We calculated the formation energy, volume per atom and density of 8 crystals of space group Pmmm that contain sulfur with PBEsol, using VASP, and the results are given below. The mean atomic mass was not a calculated result but followed from the formula. Some of these crystals exist only on paper, and the calculations did not show whether all of them can be made.

| crystal | formation energy (eV/atom) | volume per atom (Å³) | mean atomic mass (u) | density (g/cm³) |
|---|---|---|---|---|
| Zr2SiGeS8 | -0.812 | 20.7 | 45.0 | 3.62 |
| Pb4TeSeS2 | -0.453 | 28.4 | 137.4 | 8.02 |
| Si3SnS8 | -0.311 | 18.8 | 38.3 | 3.38 |
| Sn3PbTeSe2S | -0.420 | 27.2 | 110.1 | 6.72 |
| Na3InS2 | -0.610 | 27.3 | 41.3 | 2.51 |
| LiAlS2 | -0.887 | 21.0 | 24.5 | 1.94 |
| Ge4TeSeS2 | -0.155 | 21.5 | 70.2 | 5.42 |
| Sn4TeSeS2 | -0.360 | 26.3 | 93.2 | 5.88 |

Pb4TeSeS2 had the highest density, 8.02 g/cm³, and LiAlS2 the lowest, 1.94 g/cm³. A higher density tended to go with a higher mean atomic mass. Si3SnS8 and Na3InS2 went against this. Si3SnS8 had the higher density, 3.38 g/cm³ against 2.51 g/cm³, but its mean atomic mass, 38.3 u, was lower than the 41.3 u of Na3InS2. The atoms of Na3InS2 were heavier, yet it was less dense than Si3SnS8. The reason was the volume per atom, 27.3 Å³ for Na3InS2 and 18.8 Å³ for Si3SnS8. The mean density was 6.51 g/cm³ for the 4 crystals that contain selenium, against 2.86 g/cm³ for the rest. Along Ge4TeSeS2 5.42 g/cm³, Sn4TeSeS2 5.88 g/cm³, Pb4TeSeS2 8.02 g/cm³, with one element stepping down its group, each step raised the density.